For 10 crystals that contain lutetium, the band gaps were determined by calculation. The method was HSE06 and the code was VASP 6.6.1. The geometries used here were obtained from earlier relaxations with PBEsol. Values of the mean atomic mass are derived from the formula rather than from the calculations.

<table>
<tr><th>crystal</th><th>structure</th><th>mean atomic mass (u)</th><th>band gap (eV)</th></tr>
<tr><td>LuScAl2O6</td><td>R3</td><td>37.0</td><td>6.8</td></tr>
<tr><td>LuYSc2O6</td><td>R3</td><td>45.0</td><td>6.3</td></tr>
<tr><td>LuAlO3</td><td>R3m</td><td>50.0</td><td>5.5</td></tr>
<tr><td>LuGaO3</td><td>R3c</td><td>58.5</td><td>5.4</td></tr>
<tr><td>LuSc2AlO6</td><td>P-6m2</td><td>38.8</td><td>5.3</td></tr>
<tr><td>Lu2ScAlO6</td><td>P4/mmm</td><td>51.8</td><td>4.1</td></tr>
<tr><td>LuVO4</td><td>I4_1/a</td><td>48.3</td><td>4.1</td></tr>
<tr><td>RbLuS2</td><td>R-3m</td><td>81.1</td><td>3.2</td></tr>
<tr><td>CsLuS2</td><td>P6_3/mmc</td><td>93.0</td><td>3.1</td></tr>
<tr><td>LuScO3</td><td>I4/mcm</td><td>53.6</td><td>2.9</td></tr>
</table>

Across the table, the band gap spans from 2.9 eV in LuScO3 up to 6.8 eV in LuScAl2O6. In broad terms, the mean atomic mass tends to be lower where the band gap is larger. Comparing LuGaO3 with LuVO4 illustrates a departure from the trend. With a band gap of 5.4 eV against 4.1 eV, LuGaO3 might be expected to follow the pattern, yet its mean atomic mass of 58.5 u is higher than the 48.3 u found for LuVO4. A further exception is found for LuAlO3 and LuSc2AlO6: LuAlO3 has the larger band gap of the two (5.5 eV against 5.3 eV), yet its mean atomic mass (50.0 u) is higher than that of LuSc2AlO6 (38.8 u). Averaged over the 4 crystals that contain aluminium, the band gap is 5.4 eV. For the other crystals the mean is 4.2 eV.